For 9 crystals of three elements, the elastic constant C44 and minimum optical phonon frequency given below were calculated with PET-MAD-S 1.6, using UPET 0.3.1.

\begin{tabular}{lrrr}
\hline
crystal & structure & C44 (GPa) & min. optical phonon at Γ (cm⁻¹) \\
\hline
Zn2Ga5Ge & P3m1 & 8.55 & 21.86 \\
ZnHg4S5 & I-4m2 & 25.20 & 19.76 \\
BaLi4La & F-43m & 5.00 & 70.70 \\
Ta5VN6 & P-6 & 172.29 & 157.07 \\
GaHgO2 & P6\_3/mmc & 7.85 & -135.23 \\
Zr2ZnPd & Heusler & 32.89 & 70.79 \\
MgAuF3 & cubic perovskite & 32.63 & 91.06 \\
HgPbS2 & P4/mmm & 18.80 & 25.29 \\
TaVN2 & P3m1 & 33.51 & 114.66 \\
\hline
\end{tabular}

The minimum optical phonon frequency is highest for Ta5VN6, at 157.07 cm⁻¹, and lowest for GaHgO2, at −135.23 cm⁻¹. Crystals with a higher minimum optical phonon frequency generally have a higher elastic constant C44 as well. BaLi4La departs from this tendency: its minimum optical phonon frequency is higher than that of ZnHg4S5 (70.70 cm⁻¹ against 19.76 cm⁻¹), yet its elastic constant C44 is lower (5.00 GPa against 25.20 GPa). Averaged over the 3 crystals that contain mercury, the minimum optical phonon frequency is −30.06 cm⁻¹. Over the other crystals it is 87.69 cm⁻¹.

In the table of phonon frequencies, negative values denote imaginary frequencies. An imaginary frequency indicates that the structure is not stable in this form.